I ran PET-MAD-S 1.6 calculations in UPET 0.3.1 for 10 films with (10-10) faces, and the table collects their mean nearest-neighbour distance and surface energy.

```
crystal         crystal structure    film  mean nearest-neighbour distance (Å)  surface energy (J/m²)
Mg2ZnO3(10-10)              P-3m1   5.2 Å                                 1.94                    2.5
Ti2CN(10-10)                 R-3m   3.5 Å                                 1.99                    3.1
Sc2GaN3(10-10)              P-3m1   8.1 Å                                 2.02                    3.1
HfTiN2(10-10)               P-3m1   6.2 Å                                 2.03                    2.8
HfTi2N3(10-10)              P-3m1   7.9 Å                                 2.03                    2.8
Sc2VN3(10-10)               P-3m1  10.7 Å                                 2.05                    2.7
SrCa2F6(10-10)              P-3m1   6.8 Å                                 2.24                    0.8
NaS(10-10)                  P-62m  11.1 Å                                 2.46                    0.5
ZnPbSeS(10-10)             P6_3mc  10.2 Å                                 2.50                    0.2
InAs(10-10)              wurtzite  11.2 Å                                 2.61                    0.5
```

Where the mean nearest-neighbour distance is larger, the surface energy is usually lower. One case against the trend: for HfTiN2(10-10) the mean nearest-neighbour distance is 2.03 Å and the surface energy is 2.8 J/m², for Mg2ZnO3(10-10) the mean nearest-neighbour distance is 1.94 Å and the surface energy is 2.5 J/m². The larger mean nearest-neighbour distance here comes with the higher surface energy.